## Calculated effective electron mass, formation energy and volume per atom of crystals that contain cadmium

In this example we look at 19 crystals that contain cadmium. For each of them the table gives the effective electron mass, formation energy and volume per atom, all calculated with PBEsol using GPAW.

```
crystal       structure  electron mass (mₑ)  formation energy (eV/atom)  volume per atom (Å³)
CdGe2SnO7            C2                0.24                     −1.5995                12.978
CdZnS2           P6_3mc                0.14                     −0.7058                21.814
ZnCd2Br4F2         Pmmm                0.27                     −1.2352                28.118
Cd5HgS6            P3m1                0.09                     −0.5707                24.779
ZnCd2HgS4          P3m1                0.08                     −0.5568                23.458
ZnCdTeSe           Pmm2                0.07                     −0.4759                27.810
Mg3CdSe2S2         Cmm2                0.19                     −1.1328                24.739
Cs2CdSnBr5Cl       Amm2                0.28                     −1.3960                34.781
MgZnCd2Se4           Cm                0.10                     −0.7373                26.067
K2CdSiS4          I-42m                0.29                     −0.8843                27.287
Na2CdSnS4         I-42m                0.25                     −0.7778                21.707
CaMgCdO3           C2/m                0.32                     −2.1717                14.098
AlCd2AgTe4        I-42m                0.08                     −0.3369                31.784
Zn2Cd2GeSnO8       Pmm2                0.16                     −1.4461                12.226
HfCd2Cu4SnS8       Amm2                0.13                     −0.6013                20.662
Cd2PbTe3           Imm2                0.25                     −0.2596                37.672
V2ZnCdO7             C2                1.85                     −1.9522                12.871
ZnCd4Te5             Cm                0.06                     −0.3804                32.544
CdAgPO4            Cmcm                0.35                     −1.5115                12.369
```

Of all the crystals listed, Cd2PbTe3 has the largest volume per atom (37.672 Å³) and Zn2Cd2GeSnO8 the smallest (12.226 Å³). As a rule of thumb for this table, a higher formation energy mostly comes with a larger volume per atom, even if not every pair of crystals follows it. Not every pair follows the trend, however. ZnCd2HgS4 has a higher formation energy than Cs2CdSnBr5Cl, with −0.5568 eV/atom compared with −1.3960 eV/atom, but its volume per atom of 23.458 Å³ is smaller than the 34.781 Å³ of Cs2CdSnBr5Cl. Averaged over the 5 crystals that contain oxygen, the volume per atom is 12.908 Å³. For all the other crystals, the average is 27.373 Å³.